### Band gaps across crystals that contain lead

For 10 crystals that contain lead, the band gaps were computed at the LDA level with VASP 6.6.1. The table gives the results. Structures used here come from earlier relaxations with HSE06. Mean atomic masses are taken from the formulas and do not depend on the calculations.

| crystal | structure | band gap (eV) | mean atomic mass (u) |
|---|---|---|---|
| SnPb4TeSe4 | R3m | 0.157 | 139 |
| Pb2TeSe | C2/m | 0.435 | 155 |
| Pb5Te3Se2 | R-3m | 0.479 | 158 |
| MgPb2S3 | Immm | 0.539 | 89 |
| SnPb6Te7 | R-3m | 0.558 | 161 |
| Nb6PbO16 | Amm2 | 1.643 | 44 |
| SnPbO3 | I4/mcm | 1.658 | 75 |
| ScTaPb2O6 | I4/m | 2.274 | 74 |
| ScTaPb2O6 | Fm-3m | 2.481 | 74 |
| K2Ge2Pb2O7 | P-3 | 3.035 | 58 |

As the mean atomic mass grows, the band gap tends to fall, though not in every case. SnPb6Te7 and SnPb4TeSe4 go against this tendency. SnPb6Te7 has the higher mean atomic mass (161 u against 139 u), yet its band gap, 0.558 eV, is larger than that of SnPb4TeSe4, 0.157 eV.